### Calculated density, volume per atom, Poisson's ratio and estimated Vickers hardness for crystals that contain germanium

This table gives computed density, volume per atom, Poisson's ratio and estimated Vickers hardness for 18 crystals that contain germanium. The calculations used PBE as implemented in VASP 6.6.1.

| crystal | structure | density (g/cm³) | volume per atom (Å³) | Poisson's ratio | estimated Vickers hardness (GPa) |
|---|---|---|---|---|---|
| GeSn | Pmma | 5.3 | 30.09 | 0.259 | 3.83 |
| Si4GeSn3 | P-43m | 4.3 | 26.36 | 0.223 | 6.03 |
| Si3Ge2Sn | Imm2 | 4.0 | 24.01 | 0.216 | 7.04 |
| SiGe3 | P-4m2 | 4.5 | 22.81 | 0.195 | 7.68 |
| SiGe2 | P3m1 | 4.3 | 22.54 | 0.195 | 8.02 |
| Si6GeSn | P-42m | 3.3 | 22.49 | 0.217 | 7.94 |
| Si6GeSn | R3m | 3.3 | 22.46 | 0.219 | 7.85 |
| SiGe | Pmma | 3.8 | 21.94 | 0.203 | 8.37 |
| SiGe | P-6m2 | 3.8 | 21.92 | 0.219 | 7.75 |
| SiGe | wurtzite | 3.8 | 21.89 | 0.198 | 8.42 |
| Si10GeSn | Cm | 3.0 | 21.79 | 0.215 | 8.49 |
| Si3Ge | P3m1 | 3.1 | 21.13 | 0.209 | 8.91 |
| Si5Ge | P3m1 | 2.8 | 20.91 | 0.209 | 9.17 |
| Si4Ge3C | P-43m | 3.9 | 18.44 | 0.212 | 9.87 |
| SiGe5N8 | I-4 | 5.3 | 11.28 | 0.266 | 16.22 |
| Si3GeC4 | P-43m | 3.9 | 10.90 | 0.164 | 26.45 |
| Ge3C5 | P-43m | 5.5 | 10.52 | 0.178 | 25.64 |
| GeC7 | P-43m | 4.5 | 7.22 | 0.131 | 47.00 |

The estimated Vickers hardness spans from 3.83 GPa for GeSn to 47.00 GPa for GeC7. Crystals with a larger volume per atom tend to have a lower estimated Vickers hardness. The trend is not strict. An exception appears for SiGe2 and SiGe (P-6m2). Their volumes per atom are 22.54 Å³ and 21.92 Å³, so the volume per atom of SiGe2 is larger. Their estimated Vickers hardnesses are 8.02 GPa and 7.75 GPa, so the estimated Vickers hardness of SiGe2 is higher. The 4 crystals that contain carbon have a mean estimated Vickers hardness of 27.24 GPa. The remaining crystals average 8.27 GPa.